**Minimum direct gap and electron affinity in films with (100) faces that contain sulfur, computed values**

Below are 6 films with (100) faces that contain sulfur. We calculated their minimum direct gap and electron affinity with r2SCAN, using the unnamed code. We did not relax the structures with the same method. The relaxation was done before, with PBE.

```
crystal          crystal structure    film  minimum direct gap (eV)  electron affinity (eV)
PdSeS(100)                  Pca2_1   5.8 Å                    1.101                    4.73
CuAsS(100)                    Pnma  17.1 Å                    0.287                    4.26
CuAgAs2S2(100)              Pmn2_1   5.8 Å                    1.306                    3.88
Pb6Te2SeS3(100)               C2/m  13.2 Å                    1.206                    3.65
Li3PSe2S2(100)             P-42_1m   6.2 Å                    2.860                    3.38
SnPb4S5(100)                I4/mmm   8.5 Å                    1.451                    3.24
```

Crystals with a larger minimum direct gap tend to have a smaller electron affinity. The trend is not strict. For PdSeS(100) the minimum direct gap is 1.101 eV, for CuAsS(100) it is 0.287 eV. So PdSeS(100) has the larger minimum direct gap. But the electron affinity of PdSeS(100) (4.73 eV) is larger than that of CuAsS(100) (4.26 eV). The electron affinity is largest for PdSeS(100) (4.73 eV) and smallest for SnPb4S5(100) (3.24 eV).